**Computed work function and net spin moment per atom for films with (11-20) faces that contain nitrogen**

Calculations with PBEsol in VASP give the work function and net spin moment per atom of 8 films with (11-20) faces that contain nitrogen, collected in the table.

```
crystal,crystal structure,film,work function (eV),net moment per atom (μB)
Ta3V2N5(11-20),–,"7 Å, V at the surface",4.103,0.32
TaVN2(11-20),P-6m2,7.1 Å,4.169,0.18
GdY2N3(11-20),P-3m1,5.2 Å,2.700,1.17
NbVN2(11-20),P-6m2,8.5 Å,4.027,0.15
TiCrCN(11-20),R3m,8.9 Å,3.864,0.10
Ti4AlCoN2(11-20),P-6m2,4.4 Å,3.698,0.05
TiN(11-20),–,"7 Å, Ti at the surface",3.900,0.10
Nb3V2N5(11-20),–,"7 Å, V at the surface",4.148,0.29
```

At the extremes of work function lie TaVN2(11-20), with 4.169 eV, and GdY2N3(11-20), with 2.700 eV. The net spin moment per atom varies without a discernible dependence on the work function. The mean work function is 4.112 eV among the 4 crystals that contain vanadium and 3.540 eV among the others.